Using CP2K at the LDA level, we obtained the ionisation energy, minimum direct gap and electron affinity of 7 films with (100) faces, as listed below. All calculations were performed on structures relaxed beforehand with HSE06.

| crystal | crystal structure | film | ionisation energy (eV) | minimum direct gap (eV) | electron affinity (eV) |
|---|---|---|---|---|---|
| Bi2SO2(100) | Pnnm | 3.8 Å | 5.2 | 1.5 | 3.820 |
| GeSn4Te5(100) | I4 | 19.7 Å | 4.7 | 0.8 | 4.048 |
| Cd2SiSnP4(100) | I-4 | 5.8 Å | 5.0 | 1.0 | 4.113 |
| Ga2In3P5(100) | I-4m2 | 8.0 Å | 5.3 | 1.2 | 4.206 |
| Cd3Hg2SeS4(100) | I-4m2 | 6.3 Å | 5.6 | 1.0 | 4.588 |
| Zn2GaNO2(100) | Cmc2_1 | 14.4 Å | 6.0 | 1.3 | 4.648 |
| Ag2SnSeS2(100) | Cmc2_1 | 12.2 Å | 5.5 | 0.8 | 4.719 |

At 6.0 eV, the ionisation energy of Zn2GaNO2(100) is the highest in the table. That of GeSn4Te5(100), 4.7 eV, is the lowest. Crystals with a larger electron affinity tend to have a higher ionisation energy as well. Exceptions do occur. GeSn4Te5(100) has a larger electron affinity than Bi2SO2(100) (4.048 eV against 3.820 eV), yet its ionisation energy is lower (4.7 eV against 5.2 eV).